## A table of surface energy, work function, band gap and mean nearest-neighbour distance for films with (11-20) faces

All values in the table are calculated results: the surface energy, work function, band gap and mean nearest-neighbour distance of 14 films with (11-20) faces, obtained with PBEsol in GPAW 26.7.0.

| crystal | crystal structure | film | surface energy (J/m²) | work function (eV) | band gap (eV) | mean nearest-neighbour distance (Å) |
|---|---|---|---|---|---|---|
| SiC2(11-20) | P-3m1 | 7.3 Å | 1.906 | 4.90 | 0.000 | 1.5960 |
| TaNbC(11-20) | P3m1 | 6.2 Å | 3.645 | 3.56 | 0.000 | 2.1029 |
| TaNbC2(11-20) | P-6m2 | 7.6 Å | 2.754 | 3.88 | 0.000 | 2.1295 |
| CoCuSi4(11-20) | R-3m | 3.8 Å | 1.420 | 4.61 | 0.000 | 2.3138 |
| AlCo(11-20) | R-3m | 6.7 Å | 2.123 | 4.20 | 0.000 | 2.4160 |
| Al3NiPt(11-20) | P3m1 | 4.1 Å | 1.716 | 4.76 | 0.000 | 2.4716 |
| TaP(11-20) | WC type | 8.2 Å | 2.843 | 4.25 | 0.000 | 2.4781 |
| ZnAl4Pd(11-20) | R-3m | 4.2 Å | 1.250 | 4.48 | 0.000 | 2.5174 |
| NaCrSe2(11-20) | R-3m | 5.6 Å | 0.769 | 4.00 | 0.000 | 2.5587 |
| CuAuSn2(11-20) | P-3m1 | 6.3 Å | 0.916 | 4.45 | 0.000 | 2.6482 |
| TaNb3Mo2(11-20) | P-3m1 | 9.1 Å | 2.663 | 4.59 | 0.000 | 2.7001 |
| InAu2Bi(11-20) | P-6m2 | 6.6 Å | 0.714 | 4.42 | 0.000 | 2.7941 |
| SrGe2(11-20) | CdI2 type | 6.2 Å | 0.712 | 3.66 | 0.000 | 2.8055 |
| YSc(11-20) | WC type | 5.2 Å | 1.182 | 3.01 | 0.000 | 3.1762 |

Most of the time, the crystals whose surface energy is higher are the ones whose mean nearest-neighbour distance is smaller. TaP(11-20) and SiC2(11-20) depart from this pattern. The surface energy is higher for TaP(11-20) (2.843 J/m²) than for SiC2(11-20) (1.906 J/m²), yet the mean nearest-neighbour distance of TaP(11-20), at 2.4781 Å, is larger than the 1.5960 Å found for SiC2(11-20).